**Volume per atom and density of crystals of space group P4/mmm**

For 18 crystals of space group P4/mmm we calculated the volume per atom and density with PBEsol in GPAW, and the table collects those values. You get the mean atomic mass straight from the formula, so it isn't a calculated result.

```
crystal	mean atomic mass (u)	volume per atom (Å³)	density (g/cm³)
SrAsNO2	42	11.47	6.040
AgPt	151	15.73	15.994
MnGe3TeSe3	80	21.91	6.038
ZrMoC2	53	11.26	7.789
ZnRu2Ge	85	13.32	10.601
Zn3PtTeSe3	94	19.05	8.236
SrCrO2	43	13.26	5.371
RbMg2TlF6	45	13.47	5.577
La2TiFeO6	48	11.48	6.906
Ba2HfTiO6	60	13.54	7.319
Sr5AlIn4	92	31.45	4.880
Cu3Pt	96	12.36	12.959
SnPbSe2	121	27.31	7.355
Al3Co2Rh	50	12.01	6.955
ZrZn2In	84	17.59	7.951
CaHf2W2S6	87	19.07	7.576
Cd2TeSe	108	24.56	7.292
BaSiB12	21	10.45	3.349
```

- For volume per atom, the two ends are Sr5AlIn4 at 31.45 Å³ and BaSiB12 at 10.45 Å³.
- There's a tendency here. Where the mean atomic mass is higher, the volume per atom is usually larger as well.
- Not every crystal fits, though. Cu3Pt has a mean atomic mass of 96 u against 80 u for MnGe3TeSe3, but its volume per atom, at 12.36 Å³, is smaller than the 21.91 Å³ of MnGe3TeSe3.
- The 4 crystals that contain selenium have a mean volume per atom of 23.21 Å³, and the rest have one of 14.75 Å³.